## Comparing sheets that contain vanadium by work function, layer spacing and density of states near the Fermi level

The table below lists the work function, layer spacing and density of states near the Fermi level of 14 sheets that contain vanadium, all calculated with PBE+D3(BJ) in VASP 6.6.1.

| crystal | form | work function (eV) | layer spacing (Å) | DOS within 0.2 eV of the Fermi level (states/eV per atom) |
|---|---|---|---|---|
| VSn2Se3S3 | 2 layers | 5.5 | 5.83 | 0.33 |
| VS2 | parallel, S over a hollow | 5.9 | 5.79 | 0.40 |
| HfVSe4 | 2 layers | 5.4 | 6.01 | 0.44 |
| VSnSeS3 | 2 layers | 5.6 | 5.65 | 0.46 |
| VRhGe2Te6 | 2 layers | 4.8 | 6.52 | 0.47 |
| HfVTe4 | 2 layers | 4.8 | 6.50 | 0.50 |
| TaVTe4 | 2 layers | 4.5 | 6.57 | 0.53 |
| VMoS4 | 2 layers | 5.9 | 5.91 | 0.54 |
| VTeSe | 2 layers | 4.8 | 6.27 | 0.55 |
| VCrS4 | 2 layers | 5.5 | 5.61 | 0.55 |
| TiVTe4 | 2 layers | 4.8 | 6.45 | 0.57 |
| VTe2 | 2 layers | 4.6 | 6.51 | 0.67 |
| VBrO | 2 layers | 4.9 | 8.35 | 0.77 |
| VCl3 | 2 layers | 5.8 | 5.80 | 0.96 |

- One trend stands out: when the work function is larger, the layer spacing is in most cases smaller.
- Looking closely, VMoS4 and VCrS4 do not fit the pattern. The work function is 5.9 eV for VMoS4 and 5.5 eV for VCrS4, while the layer spacing is 5.91 Å for VMoS4 and 5.61 Å for VCrS4, so the layer spacing of VMoS4 is larger.
- Here is another way to group the data. Taking only the 6 crystals that contain tellurium, the mean work function is 4.7 eV. All the others give 5.6 eV.